For 13 crystals of space group Pnma, the refractive index, band gap and effective electron mass were calculated with VASP at the PBEsol level. The results are given in the table.

```
crystal  long-wavelength refractive index  band gap (eV)  electron mass (mₑ)
Li2HClO                             1.520           5.16               0.566
CsClO3                              1.522           5.56               2.313
LiZnF3                              1.556           3.95               0.538
LiClO3                              1.633           4.83               2.298
Li2HIO                              1.697           4.34               0.401
AlHO2                               1.770           5.92               0.392
BaBr2                               1.964           4.10               0.651
SrH2                                2.080           2.86               0.592
SrHfO3                              2.106           4.18               0.593
YGaO3                               2.136           3.98               0.460
BaH2                                2.144           2.53               0.580
SrZrO3                              2.161           3.73               0.668
CaH2                                2.164           2.80               0.704
```

A tendency is observed for the refractive index to be lower where the band gap is larger. AlHO2 goes against this: its band gap is larger than that of LiZnF3 (5.92 eV against 3.95 eV), yet its refractive index is higher (1.770 against 1.556). The band gap of LiZnF3, 3.95 eV, is close to that of YGaO3, 3.98 eV. The refractive index, however, is 1.556 for LiZnF3 and 2.136 for YGaO3. Descending one group in the series CaH2 2.164, SrH2 2.080, BaH2 2.144, with all other elements unchanged, the refractive index is not altered in a consistent direction. The band gaps from PBEsol are in most cases smaller than those found by measurement.